# Electron affinity, surface energy and ionisation energy of films that contain iridium, computed values

The table below lists the electron affinity, surface energy and ionisation energy of 6 films that contain iridium, all calculated with PBEsol in GPAW.

```
crystal,crystal structure,film,electron affinity (eV),surface energy (J/m²),ionisation energy (eV)
CsRb3CuIrC4(11-20),P3m1,5.5 Å,0.710,0.2,1.181
AgIrTe4(010),P2_1/c,6.6 Å,4.495,0.5,4.687
IrSbTe(100),Pca2_1,9.6 Å,4.712,1.2,4.768
CoIrSi2(100),P2_1,4.6 Å,4.741,1.8,4.852
Ir2SbAsS2(001),P2_1,11.8 Å,4.604,1.4,4.995
IrAs2(010),P2_1/c,6.1 Å,4.593,1.5,5.001
```

At one end of the range stands IrAs2(010), whose ionisation energy of 5.001 eV is the highest in the table, and at the other end CsRb3CuIrC4(11-20), with 1.181 eV. In general, a higher surface energy goes along with a higher ionisation energy in this set. CoIrSi2(100) and Ir2SbAsS2(001) go against this: CoIrSi2(100) has the higher surface energy of the two (1.8 J/m² against 1.4 J/m²), yet its ionisation energy is lower (4.852 eV against 4.995 eV).